We calculate the elastic constant C13 and shear modulus of 10 crystals of three elements with PET-MAD-S 1.6, using UPET 0.3.1, and collect the results in the table below.

```
crystal   structure  C13 (GPa)  shear modulus (GPa)
ZrNbN2         P3m1        186                  103
TaNbN        P4/nmm        152                  118
Ti2AlRu        P3m1         73                   52
MgSiO3          R-3         70                  133
AlAgTe2        R-3m         40                   24
Al5As2P3        R3m         36                   44
Zn4Sb2S      P4/mmm         35                   24
Ca2ClF3         R3m         34                   26
K6ZnTe4      P6_3mc         13                    8
K2IBr        P4/mmm          7                   13
```

The highest shear modulus belongs to MgSiO3, with 133 GPa. At the other end, the shear modulus of K6ZnTe4 is lowest, with 8 GPa. In most cases, the crystal with the higher shear modulus also has the higher elastic constant C13. MgSiO3 departs from this trend: its shear modulus is higher than that of ZrNbN2 (133 GPa against 103 GPa), yet its elastic constant C13 is lower (70 GPa against 186 GPa).